Mean nearest-neighbour distance and density of states near the Fermi level across crystals that contain phosphorus

The table below has 15 crystals that contain phosphorus in it. The columns are mean nearest-neighbour distance and density of states near the Fermi level. None of it is measured. It all comes from PBE runs in VASP.

<table>
<tr><th>crystal</th><th>mean nearest-neighbour distance (Å)</th><th>DOS within 0.2 eV of the Fermi level (states/eV per atom)</th></tr>
<tr><td>Ga3In2Sb4P (R3m)</td><td>2.64</td><td>0.09</td></tr>
<tr><td>BeGa2P2S (P-6m2)</td><td>2.27</td><td>0.16</td></tr>
<tr><td>AgB3P3 (Pm)</td><td>1.85</td><td>0.18</td></tr>
<tr><td>Ag2PbPBr (Cmmm)</td><td>2.60</td><td>0.31</td></tr>
<tr><td>Pt6SbP (I4mm)</td><td>2.64</td><td>0.41</td></tr>
<tr><td>TiAlGa2P4 (Pm)</td><td>2.39</td><td>0.42</td></tr>
<tr><td>Al2PBr (R-3m)</td><td>2.65</td><td>0.43</td></tr>
<tr><td>NiP (NiAs type)</td><td>2.34</td><td>0.46</td></tr>
<tr><td>Pb5P (R32)</td><td>3.41</td><td>0.56</td></tr>
<tr><td>ZrZnP (P-62m)</td><td>2.55</td><td>0.57</td></tr>
<tr><td>NbVPC (R3m)</td><td>2.22</td><td>0.60</td></tr>
<tr><td>TaMnMoP3 (R3)</td><td>2.41</td><td>0.64</td></tr>
<tr><td>Cu2PbPN (P4/mmm)</td><td>2.26</td><td>0.67</td></tr>
<tr><td>Mn2Cd2AsP (P4mm)</td><td>2.54</td><td>0.69</td></tr>
<tr><td>Fe2SbP (P-6m2)</td><td>2.36</td><td>0.94</td></tr>
</table>

Which crystal has the highest density of states near the Fermi level? That's Fe2SbP, at 0.94 states/eV per atom. The lowest belongs to Ga3In2Sb4P, at 0.09 states/eV per atom. In this set of crystals, the mean nearest-neighbour distance and the density of states near the Fermi level don't show a clear connection. Average the density of states near the Fermi level over the 3 crystals that contain gallium. You get 0.22 states/eV per atom. Over the rest, 0.54 states/eV per atom.